Computed density, mean nearest-neighbour distance and formation energy for crystals of four elements

Here are 11 crystals of four elements. We calculated their density, mean nearest-neighbour distance and formation energy with vdW-DF-C09, using SIESTA. The mean atomic mass is just the formula, worked out. No calculation needed.

| crystal | structure | density (g/cm³) | mean nearest-neighbour distance (Å) | mean atomic mass (u) | formation energy (eV/atom) |
|---|---|---|---|---|---|
| Al2GaInO6 | Cm | 5.1 | 1.87 | 33 | −2.490 |
| LaLuAl2O6 | R3 | 7.3 | 1.98 | 46 | −3.581 |
| AlGaIn3N5 | Cm | 6.2 | 2.00 | 51 | −0.561 |
| La2ScAlO6 | R-3 | 6.2 | 2.03 | 45 | −3.756 |
| Ba2Sc2CuO6 | I4/mmm | 5.5 | 2.05 | 48 | −2.726 |
| SrZr2SnO6 | P4/mmm | 5.7 | 2.24 | 48 | −3.131 |
| Ga8SbAs2P5 | R3m | 4.6 | 2.40 | 62 | −0.295 |
| MgZnCd2Se4 | Cm | 4.9 | 2.54 | 79 | −0.724 |
| GaInBiAs | Cm | 6.4 | 2.61 | 117 | −0.041 |
| AlInTeSe2 | R3m | 5.6 | 2.72 | 85 | −0.543 |
| ZrHf2SnTe8 | P2/m | 7.2 | 2.89 | 132 | −0.648 |

Now compare the mean atomic mass with the mean nearest-neighbour distance. A higher mean atomic mass mostly comes with a larger mean nearest-neighbour distance. But look at AlGaIn3N5 and Ba2Sc2CuO6. AlGaIn3N5 has the higher mean atomic mass, 51 u against 48 u. Yet its mean nearest-neighbour distance is smaller: 2.00 Å against 2.05 Å. For the mean nearest-neighbour distance, the two ends are ZrHf2SnTe8 at 2.89 Å and Al2GaInO6 at 1.87 Å.